# Computed values of minimum direct gap and electron affinity for films that contain tellurium

For 11 films that contain tellurium, the minimum direct gap and electron affinity were computed at the PBEsol level with VASP. The results are collected in the table.

| crystal | crystal structure | film | minimum direct gap (eV) | electron affinity (eV) |
|---|---|---|---|---|
| Cd2TeS(11-20) | P3m1 | 4.3 Å | 2.328 | 3.460 |
| MgCd3Te4(11-20) | R3m | 4.6 Å | 2.179 | 3.335 |
| Mg5TeS4(100) | I-4m2 | 8.3 Å | 1.844 | 3.295 |
| Mg2Cd3Te5(11-20) | R3m | 6.9 Å | 1.820 | 3.608 |
| Mg4HgTe5(100) | I-4 | 10.2 Å | 1.698 | 4.028 |
| ZnCdHgTe3(100) | Imm2 | 4.5 Å | 1.575 | 3.577 |
| Mg2ZnHg2Te5(010) | Cm | 6.8 Å | 1.450 | 3.811 |
| CdHgTeSe(11-20) | P3m1 | 6.7 Å | 1.275 | 4.230 |
| Cd3Hg2Te5(100) | I-4m2 | 9.2 Å | 0.940 | 4.173 |
| LiSbTe2(100) | P-42_1m | 14.6 Å | 0.748 | 4.439 |
| GeSnTeSe(010) | R3m | 8.4 Å | 0.675 | 4.105 |

Of all entries, the electron affinity is largest for LiSbTe2(100) (4.439 eV) and smallest for Mg5TeS4(100) (3.295 eV). The minimum direct gap is mostly smaller where the electron affinity is larger. An exception is formed by Cd2TeS(11-20) and Mg5TeS4(100): the electron affinity of Cd2TeS(11-20) (3.460 eV) is larger than that of Mg5TeS4(100) (3.295 eV), yet its minimum direct gap (2.328 eV) is larger than that of Mg5TeS4(100) (1.844 eV).